### A table of antimony-doped crystals that contain arsenic with their gap between filled and empty levels and change in volume per atom

We calculated the gap between filled and empty levels and change in volume per atom of 8 antimony-doped crystals that contain arsenic with PBEsol in VASP 6.6.1, and the table collects the results.

```
crystal     crystal structure                      defect  gap between filled and empty levels (eV)  change in volume (%)
Ga5BAs6                  Pmm2  Sb-doped, cell of 24 atoms                                     0.247                 2.064
Al4As3P                  Amm2  Sb-doped, cell of 32 atoms                                     1.097                 1.596
In5As4P                   R3m  Sb-doped, cell of 30 atoms                                     0.000                 1.422
Al5GaAs2P4                 Cm  Sb-doped, cell of 36 atoms                                     1.286                 2.039
In3AsP2                 I-4m2  Sb-doped, cell of 30 atoms                                     0.160                 1.409
BAs               zinc blende  Sb-doped, cell of 32 atoms                                     1.037                 1.847
ZnSiAs2                 I-42d  Sb-doped, cell of 32 atoms                                     0.000                 2.636
Al4Ga2As5P                 Cm  Sb-doped, cell of 36 atoms                                     0.866                 1.429
```

Although the change in volume per atom of Sb-doped In3AsP2 (1.409 %) is close to that of Sb-doped Al4Ga2As5P (1.429 %), their gaps between filled and empty levels differ clearly: 0.160 eV against 0.866 eV. The gap between filled and empty levels does not follow the change in volume per atom in any clear way here. Averaged over the 3 crystals that contain aluminium, the gap between filled and empty levels is 1.083 eV. For the remaining crystals the mean is 0.289 eV.